Calculated values of elastic constant C33 and shear modulus for 13 crystals of space group R-3m follow. Method: MACE-MPA-0+D3(BJ), program: MACE.

| crystal | C33 (GPa) | shear modulus (GPa) |
|---|---|---|
| Sc4AlN5 | 478.99 | 162.94 |
| YSc4N5 | 424.89 | 159.91 |
| Zr3HfO8 | 306.90 | 90.89 |
| TaAgN2 | 314.98 | 67.04 |
| AlGaCu2O4 | 480.18 | 65.41 |
| AlGaAu2O4 | 401.06 | 61.87 |
| AlGaAg2O4 | 468.86 | 60.94 |
| CaZn3O4 | 262.94 | 54.73 |
| Cs2MgS2O6 | 44.03 | 22.97 |
| MnBi2Te2Se2 | 62.40 | 18.16 |
| Bi3SbS6 | 29.21 | 16.65 |
| As2Te2Se | 25.89 | 14.04 |
| La2GeCl2 | 34.21 | 13.57 |

- The elastic constant C33 ranges from 25.89 GPa for As2Te2Se to 480.18 GPa for AlGaCu2O4.
- A higher elastic constant C33 tends to go with a higher shear modulus in this set.
- Compare AlGaAg2O4 with Zr3HfO8: elastic constant C33 468.86 GPa and 306.90 GPa, shear modulus 60.94 GPa and 90.89 GPa. Here the higher elastic constant C33 comes with the lower shear modulus.
- 4 entries contain aluminium. Their elastic constant C33 averages 457.27 GPa, compared with 167.27 GPa for the others.
- Similar elastic constant C33 does not mean similar shear modulus: Sc4AlN5 and AlGaCu2O4 have 478.99 GPa and 480.18 GPa, yet 162.94 GPa and 65.41 GPa.